**Crystals that contain fluorine and their calculated effective electron mass and band gap**

Calculations with mBJ in VASP 6.6.1 supply the effective electron mass and band gap of the 8 crystals that contain fluorine shown below. Before these calculations, the structures were relaxed with a different method, PBE. The column of mean atomic mass is derived from the chemical formulae rather than from the calculations.

```
crystal           electron mass (mₑ)  mean atomic mass (u)  band gap (eV)
CsAgF2 (R-3m)                  0.569                    70          4.031
RbHg2BO3F2 (R32)               0.774                    65          3.022
TaO2F (P4_2/mmc)               0.766                    58          3.446
LiAgF2 (P3m1)                  1.166                    38          3.447
CoNiF4 (Cmmm)                  2.946                    32          5.652
FeF2 (rutile)                  3.073                    31          3.235
VF2 (rutile)                   1.809                    30          3.712
LiPF6 (R-3)                    1.570                    19         11.119
```

At the upper end of the range in effective electron mass stands FeF2, with 3.073 mₑ. At the lower end stands CsAgF2, with 0.569 mₑ. The effective electron mass generally decreases as the mean atomic mass increases. Where the mean atomic mass is higher, the effective electron mass is for the most part smaller. The tendency does not hold for CoNiF4 and LiPF6. With a mean atomic mass of 32 u, CoNiF4 lies above LiPF6 at 19 u, yet the effective electron mass of CoNiF4 is larger, with 2.946 mₑ against 1.570 mₑ.